## Vanadium-doped crystals and their calculated substitution energy and density of states near the Fermi level

For 15 vanadium-doped crystals, the table gives the substitution energy and density of states near the Fermi level. These are calculated values, obtained with PBE in GPAW.

| crystal | crystal structure | defect | substitution energy (eV) | DOS within 0.4 eV of the Fermi level (states/eV per atom) |
|---|---|---|---|---|
| Ta2NbC2 | R-3m | V-doped, cell of 35 atoms | 0.443 | 0.364 |
| TaNbP2 | P-6m2 | V-doped, cell of 36 atoms | 0.538 | 0.264 |
| Al4W | I4/m | V-doped, cell of 25 atoms | -0.190 | 0.498 |
| Ti2RuRe | Heusler | V-doped, cell of 32 atoms | 0.594 | 0.644 |
| Ta3NbC4 | Pm-3m | V-doped, cell of 32 atoms | 0.556 | 0.362 |
| Nb2W | P-3m1 | V-doped, +1% biaxial strain in the (0001) plane, cell of 27 atoms | 0.355 | 0.981 |
| TiSe2 | – | V-doped, sheet, cell of 36 atoms | 1.465 | 0.326 |
| ZrTi2H3 | Ama2 | V-doped, cell of 24 atoms | 0.610 | 0.687 |
| Hf5Si3N | P6_3/mcm | V-doped, cell of 36 atoms | 0.000 | 0.364 |
| HfTi2CN2 | I4/mmm | V-doped, cell of 30 atoms | 1.522 | 0.372 |
| TaNb3Al12 | Pmmm | V-doped, cell of 32 atoms | 0.622 | 0.187 |
| TiTaWC3 | I4mm | V-doped, cell of 30 atoms | 0.462 | 0.351 |
| TaSiC2 | P6_3mc | V-doped, cell of 32 atoms | -0.039 | 0.365 |
| ZrP2 | Pnma | V-doped, cell of 24 atoms | 2.377 | 0.290 |
| WMoSi4 | P4/mmm | V-doped, cell of 24 atoms | -0.299 | 0.193 |

The substitution energy and the density of states near the Fermi level do not appear to be related in any clear way here. Take V-doped ZrTi2H3 and V-doped TaNb3Al12: their substitution energies (0.610 eV and 0.622 eV) are close, while their densities of states near the Fermi level (0.687 states/eV per atom and 0.187 states/eV per atom) are clearly apart. Defect energies are for atoms exchanged with the pure elements, and the defects are neutral.